### Table of maximum zone-centre phonon frequency without LO shift and Young's modulus for crystals of space group I-4m2

The maximum zone-centre phonon frequency without LO shift and Young's modulus given here for 8 crystals of space group I-4m2 came from SevenNet-l3i5 calculations run in SevenNet 0.13.0.

| crystal | max. phonon at Γ, no LO shift (cm⁻¹) | Young's modulus (GPa) |
|---|---|---|
| Hf2TiNbN4 | 515.71 | 276 |
| LuNbSiGeO8 | 987.07 | 226 |
| WMoC | 665.22 | 209 |
| Zr2TiSiO8 | 914.45 | 176 |
| Zn3Te2S | 249.82 | 58 |
| Zn5Te4Se | 190.80 | 53 |
| LaSiGe | 334.35 | 46 |
| MgGaIn2 | 150.98 | 6 |

Of all entries, LuNbSiGeO8 had the highest maximum zone-centre phonon frequency without LO shift, at 987.07 cm⁻¹, and MgGaIn2 the lowest, at 150.98 cm⁻¹. In most pairs of crystals, the one with the higher Young's modulus also had the higher maximum zone-centre phonon frequency without LO shift. Hf2TiNbN4 and Zr2TiSiO8 did not fit this. The Young's modulus of Hf2TiNbN4 was higher (276 GPa against 176 GPa), but its maximum zone-centre phonon frequency without LO shift, 515.71 cm⁻¹, was lower than the 914.45 cm⁻¹ of Zr2TiSiO8. The 3 crystals that contain silicon had a mean maximum zone-centre phonon frequency without LO shift of 745.29 cm⁻¹, the others one of 354.51 cm⁻¹.